# Computed density of states near the Fermi level and mean nearest-neighbour distance for a set of crystals of space group P-62m

For 9 crystals of space group P-62m, the density of states near the Fermi level and mean nearest-neighbour distance were calculated with PW91 using SIESTA. The results are given in the table below. The mean atomic mass was not calculated but followed directly from the formula of each crystal.

```
crystal   DOS within 0.2 eV of the Fermi level (states/eV per atom)  mean atomic mass (u)  mean nearest-neighbour distance (Å)
Ti2P                                                           0.89                  42.2                                2.532
Pt2Si                                                          0.21                 139.4                                2.454
GaNi6Si2                                                       0.60                  53.1                                2.385
Mn2P                                                           0.90                  46.9                                2.335
Ni2P                                                           0.64                  49.5                                2.272
Ni6Si2B                                                        0.47                  46.6                                2.242
Ni6Si2C                                                        0.31                  46.7                                2.208
NbN                                                            0.15                  53.5                                2.094
TaN                                                            0.10                  97.5                                2.092
```

When the crystals were compared pairwise, the one with the higher density of states near the Fermi level usually also had the larger mean nearest-neighbour distance. For Ni2P and Pt2Si, the relation was reversed: Ni2P had the higher density of states near the Fermi level (0.64 states/eV per atom, compared with 0.21 states/eV per atom), yet its mean nearest-neighbour distance (2.272 Å) was smaller than that of Pt2Si (2.454 Å). The largest mean nearest-neighbour distance in the set belonged to Ti2P, at 2.532 Å, while TaN had the smallest mean nearest-neighbour distance, at 2.092 Å.